Band gap and electronic permittivity of crystals that contain scandium

For 6 crystals that contain scandium, the band gap and electronic permittivity were calculated with PBEsol. The calculations were done in Quantum ESPRESSO 7.5. The table shows the results. The structures used here come from an earlier relaxation with PBE. The mean atomic mass depends only on the chemical formula. It is therefore not a calculated property.

| crystal | structure | mean atomic mass (u) | band gap (eV) | electronic relative permittivity |
|---|---|---|---|---|
| ScAlN2 | P-4m2 | 25.0 | 2.071 | 5.99 |
| ScN | zinc blende | 29.5 | 2.356 | 6.69 |
| Sc2GaN3 | P-3m1 | 33.6 | 0.752 | 9.81 |
| ScGaN2 | Pmmn | 35.7 | 1.434 | 9.33 |
| ScInN2 | P3m1 | 46.9 | 1.337 | 7.04 |
| ScInN2 | Pmmn | 46.9 | 1.615 | 9.56 |

- The band gap ranges from 0.752 eV for Sc2GaN3 to 2.356 eV for ScN.
- When the electronic permittivity is higher, the band gap is usually smaller.
- The trend does not hold for ScInN2 (Pmmn) and ScInN2 (P3m1). ScInN2 (Pmmn) has an electronic permittivity of 9.56, while ScInN2 (P3m1) has 7.04. However, ScInN2 (Pmmn) has a band gap of 1.615 eV, which is larger than the 1.337 eV of ScInN2 (P3m1).

We should note a known trend. PBEsol usually gives band gaps that are smaller than measured.